# Formation energy, mean nearest-neighbour distance and band gap for a set of crystals that contain yttrium

Calculations with PBEsol, carried out in Quantum ESPRESSO, give the formation energy, mean nearest-neighbour distance and band gap of the 9 crystals that contain yttrium listed below.

| crystal | formation energy (eV/atom) | mean nearest-neighbour distance (Å) | band gap (eV) |
|---|---|---|---|
| YHg (CsCl type) | -0.61 | 3.1749 | 0.0 |
| Y2AgAu (Heusler) | -0.61 | 3.0846 | 0.0 |
| LaYRu6Si4 (Pmmm) | -0.67 | 2.5420 | 0.0 |
| Y4CuIr3 (Im-3m) | -0.65 | 2.9361 | 0.0 |
| YAlN2 (P4/mmm) | -1.17 | 2.2768 | 0.5 |
| Na3YIn2S6 (C2/m) | -1.22 | 2.6961 | 2.0 |
| YZnGaO4 (R3m) | -2.41 | 1.9821 | 2.3 |
| YGa2InO6 (R3) | -2.26 | 1.9903 | 2.5 |
| Na3YCl6 (R-3) | -2.05 | 2.6657 | 5.3 |

Where the mean nearest-neighbour distance is larger, the formation energy is mostly higher too. Against this trend, Na3YIn2S6 has a larger mean nearest-neighbour distance than LaYRu6Si4 (2.6961 Å and 2.5420 Å), but a formation energy that is lower, -1.22 eV/atom as opposed to -0.67 eV/atom. Further, the formation energy of Na3YCl6 (-2.05 eV/atom) is lower than that of YAlN2 (-1.17 eV/atom), even though Na3YCl6 has the larger mean nearest-neighbour distance of the two, with 2.6657 Å against 2.2768 Å.